For 8 oxygen-doped crystals, I calculated the distance to the site's neighbours, substitution energy and maximum gap near the Fermi level with PBE, using GPAW. The values are collected below.

| crystal | crystal structure | defect | mean distance to neighbours (Å) | substitution energy (eV) | max. gap near the Fermi level (eV) |
|---|---|---|---|---|---|
| Ge5SnN8 | R-3m | O-doped, cell of 28 atoms | 2.13 | −1.731 | 0.54 |
| Si3Ge3N8 | Imm2 | O-doped, cell of 28 atoms | 2.04 | −0.787 | 2.12 |
| P | – | O-doped, sheet, cell of 32 atoms | 2.17 | −0.396 | 0.75 |
| BN | wurtzite | O-doped, cell of 36 atoms | 1.68 | 3.081 | 5.08 |
| Si3N4 | I-43d | O-doped, cell of 28 atoms | 1.84 | 0.751 | 3.57 |
| ZnGeN2 | R3m | O-doped, cell of 28 atoms | 2.12 | −1.239 | 0.20 |
| Si2GeN4 | R3m | O-doped, cell of 28 atoms | 1.97 | −0.761 | 1.74 |
| Ge3N4 | P6_3/m | O-doped, cell of 28 atoms | 1.94 | −0.779 | 1.19 |

As a rule, though not without exceptions, a larger maximum gap near the Fermi level goes together with a higher substitution energy in this table. This does not hold for O-doped Si3Ge3N8 and O-doped P. Although the maximum gap near the Fermi level of O-doped Si3Ge3N8 is larger (2.12 eV compared with 0.75 eV), its substitution energy is lower (−0.787 eV compared with −0.396 eV). O-doped Ge5SnN8 shows the lowest substitution energy (−1.731 eV), and O-doped BN the highest (3.081 eV). A mean substitution energy of −1.059 eV is found for the 5 crystals that contain germanium, compared with 1.145 eV for the remainder. The defects are neutral, and their energies refer to atoms exchanged with the pure elements.